**Mean nearest-neighbour distance and lattice parameter c of crystals with the rutile structure**

What follows is a table of 11 crystals with the rutile structure with their mean nearest-neighbour distance and lattice parameter c. None of the values is measured. All were calculated at the SevenNet-0 level using SevenNet 0.13.0.

<table>
<tr><th>crystal</th><th>mean nearest-neighbour distance (Å)</th><th>c (Å)</th></tr>
<tr><td>MnO2</td><td>1.916</td><td>2.9537</td></tr>
<tr><td>VO2</td><td>1.944</td><td>2.9561</td></tr>
<tr><td>RuO2</td><td>1.964</td><td>3.1357</td></tr>
<tr><td>ZnF2</td><td>2.065</td><td>3.1868</td></tr>
<tr><td>CuF2</td><td>1.965</td><td>3.1972</td></tr>
<tr><td>SiS2</td><td>2.202</td><td>3.2310</td></tr>
<tr><td>SnO2</td><td>2.092</td><td>3.2420</td></tr>
<tr><td>TeO2</td><td>2.185</td><td>3.4265</td></tr>
<tr><td>PbO2</td><td>2.203</td><td>3.4515</td></tr>
<tr><td>IrSe2</td><td>2.466</td><td>3.9081</td></tr>
<tr><td>PbCl2</td><td>2.922</td><td>4.4532</td></tr>
</table>

No crystal in the table exceeds PbCl2 in mean nearest-neighbour distance, which reaches 2.922 Å there, and none falls below MnO2, at 1.916 Å. As a rule, though not a strict one, the crystals with a larger lattice parameter c are also those with a larger mean nearest-neighbour distance. CuF2 does not fit this tendency: its lattice parameter c is larger than that of ZnF2 (3.1972 Å against 3.1868 Å), yet its mean nearest-neighbour distance is smaller (1.965 Å against 2.065 Å).